The table collects the calculated formation energy and elastic constant C12 of 16 crystals of two elements, obtained with optB86b-vdW as implemented in VASP 6.6.1.

```
crystal     structure  formation energy (eV/atom)  C12 (GPa)
WTe2         P6_3/mmc                      -0.054      26.52
ZrGe        rock salt                      -0.791      33.73
TaGe        rock salt                       0.115      43.92
NbGe        rock salt                      -0.117      46.42
ThSn3      Cu3Au type                      -0.502      59.89
ThBi        CsCl type                      -0.595      63.64
Ga2Pt    antifluorite                      -0.552     108.47
NiCu2        fluorite                       0.456     122.64
NiSi2        fluorite                      -0.336     127.75
Co2P     antifluorite                      -0.587     128.48
VC          rock salt                      -0.532     135.84
NbIr           P4/mmm                      -0.556     145.55
FePd        CsCl type                       0.102     195.34
CuIr           P4/mmm                       0.273     195.96
AlPt7           Fm-3m                      -0.336     216.74
AlIr7           Fm-3m                      -0.222     236.58
```

When the crystals are compared by elastic constant C12, no consistent pattern in the formation energy emerges. The 3 crystals that contain germanium have a mean elastic constant C12 of 41.36 GPa, compared with 135.65 GPa for the remaining crystals.